Computed volume per atom, formation energy and density for crystals of space group P-4m2

This brief covers 7 crystals of space group P-4m2. Their volume per atom, formation energy and density, as listed in the table, were calculated with SevenNet-0 in SevenNet.

| crystal | volume per atom (Å³) | formation energy (eV/atom) | density (g/cm³) |
|---|---|---|---|
| In2O3 | 14.6 | −1.32 | 6.3 |
| Ba3Ca3InBiO2 | 28.9 | −1.49 | 5.1 |
| Zr2HfGeO8 | 11.3 | −2.83 | 6.9 |
| Ge3Sn | 26.8 | 0.03 | 5.2 |
| Na2CdFeAs2 | 21.7 | −0.17 | 4.7 |
| Rb3K3Au2O2 | 32.9 | −0.75 | 4.0 |
| TaNbCo3Ru3 | 13.6 | −0.13 | 11.5 |

In general, the volume per atom is smaller where the density is higher, although the trend is not strict. Ba3Ca3InBiO2 and Na2CdFeAs2 run against this tendency. The density of Ba3Ca3InBiO2 is higher (5.1 g/cm³ against 4.7 g/cm³), yet its volume per atom is larger (28.9 Å³ against 21.7 Å³). In comparison with Na2CdFeAs2, the crystal Ba3Ca3InBiO2 has more volume per atom yet a higher density. The reason is the mean atomic mass: 88.8 u for Ba3Ca3InBiO2 and 60.7 u for Na2CdFeAs2. The density ranges from 4.0 g/cm³ for Rb3K3Au2O2 to 11.5 g/cm³ for TaNbCo3Ru3.